Using LDA in SIESTA 5.4.2, the lattice parameter a, minimum direct gap and effective hole mass were calculated for 6 crystals of space group P4/nmm, and the results are tabulated below. The mean atomic mass is fixed by the formula and does not depend on the calculations.

\begin{tabular}{lrrrr}
\hline
crystal & a (Å) & minimum direct gap (eV) & mean atomic mass (u) & hole mass (mₑ) \\
\hline
LiHO & 3.481 & 4.2 & 8 & 1.605 \\
SnPbO2 & 3.899 & 1.5 & 89 & 2.587 \\
SrCdAsF & 4.198 & 1.0 & 73 & 0.303 \\
RbLiS & 4.314 & 3.1 & 41 & 0.985 \\
SrCdSbF & 4.360 & 0.8 & 85 & 0.290 \\
CsLiSe & 4.562 & 2.4 & 73 & 0.861 \\
\hline
\end{tabular}

Where the lattice parameter a is larger, the effective hole mass is mostly smaller. Compare SnPbO2 with LiHO: the lattice parameter a is 3.899 Å against 3.481 Å, so larger for SnPbO2, while the effective hole mass of SnPbO2 is larger, 2.587 mₑ against 1.605 mₑ. Of all the entries, SnPbO2 has the largest effective hole mass, at 2.587 mₑ. The smallest effective hole mass, 0.290 mₑ, is found for SrCdSbF.